The table below lists the Poisson's ratio, elastic constant C12, transverse speed of sound and elastic constant C33 of 14 crystals of space group R3m that contain sulfur, all calculated with PET-OMat-S in UPET 0.3.1.

| crystal | Poisson's ratio | C12 (GPa) | transverse speed of sound (km/s) | C33 (GPa) |
|---|---|---|---|---|
| Zn5Hg2Te6S | 0.314 | 28 | 1.69 | 81.6 |
| Cd4Te2SeS | 0.339 | 30 | 1.65 | 69.0 |
| Zn2TeS | 0.304 | 33 | 2.17 | 99.2 |
| AgSbS2 | 0.413 | 34 | 1.41 | 118.8 |
| Mg5Hg3Se4S4 | 0.351 | 36 | 1.85 | 79.2 |
| Cd5Hg3SeS7 | 0.348 | 38 | 1.73 | 83.4 |
| Zn4CdSe3S2 | 0.304 | 38 | 2.31 | 108.4 |
| MgBe3SeS3 | 0.272 | 39 | 3.78 | 176.1 |
| CdPb4Te4S | 0.433 | 39 | 0.84 | 52.6 |
| CaMnSeS | 0.296 | 46 | 2.70 | 100.4 |
| Be2Cd5S7 | 0.364 | 47 | 2.03 | 125.2 |
| MgZn4S5 | 0.302 | 49 | 2.91 | 126.5 |
| CdNiS2 | 0.422 | 55 | 1.51 | 105.8 |
| MgCu4SeS4 | 0.412 | 63 | 1.78 | 105.8 |

The transverse speed of sound ranges from 0.84 km/s for CdPb4Te4S to 3.78 km/s for MgBe3SeS3. Crystals with a higher Poisson's ratio mostly show a lower transverse speed of sound, although not every pair need follow this. Be2Cd5S7 and Zn5Hg2Te6S run against this pattern. Be2Cd5S7 has the higher Poisson's ratio (0.364 vs. 0.314), and still its transverse speed of sound, 2.03 km/s, is higher than the 1.69 km/s found for Zn5Hg2Te6S. Averaged over the 4 crystals that contain magnesium, the transverse speed of sound is 2.58 km/s. For the remaining crystals it is 1.80 km/s.